### Computed maximum atomic spin moment and gap between filled and empty levels for a set of point defects in crystals that contain aluminium

Using the unnamed code at the HSEsol level, we calculated the maximum atomic spin moment and gap between filled and empty levels of 8 point defects in crystals that contain aluminium. The results are tabulated below. All structures were first relaxed with PBEsol and then used unchanged in the calculations.

| crystal | crystal structure | defect | max. spin moment of an atom (μB) | gap between filled and empty levels (eV) |
|---|---|---|---|---|
| TaAlO4 | C2/m | Cl-doped, cell of 36 atoms | 0.191 | 0.7 |
| Sc2AlInO6 | R3 | Sn-doped, cell of 40 atoms | 0.158 | 0.8 |
| GaAlN2 | Cm | Cd-doped, cell of 36 atoms | 0.238 | 0.0 |
| AlGaO3 | R-3 | Co-doped, cell of 40 atoms | 3.016 | 0.0 |
| Sc3AlO6 | R3 | F interstitial, cell of 41 atoms | 0.333 | 0.4 |
| LiAlO2 | R-3m | Al vacancy, cell of 63 atoms | 0.394 | 0.5 |
| YAlGaInO6 | R3 | Sn-doped, cell of 40 atoms | 0.174 | 0.7 |
| GaAlSb2 | R3m | Ti-doped, cell of 28 atoms | 0.860 | 0.0 |

On the whole, the gap between filled and empty levels tends to fall as the maximum atomic spin moment rises. The tendency does not hold for the Al vacancy in LiAlO2 and Cd-doped GaAlN2. The maximum atomic spin moment is 0.394 μB for the Al vacancy in LiAlO2 and 0.238 μB for Cd-doped GaAlN2, while the gap between filled and empty levels is 0.5 eV and 0.0 eV respectively, so the gap between filled and empty levels of the Al vacancy in LiAlO2 is larger. Averaged over the 4 crystals that contain gallium, the gap between filled and empty levels is 0.2 eV. The remaining crystals average 0.6 eV.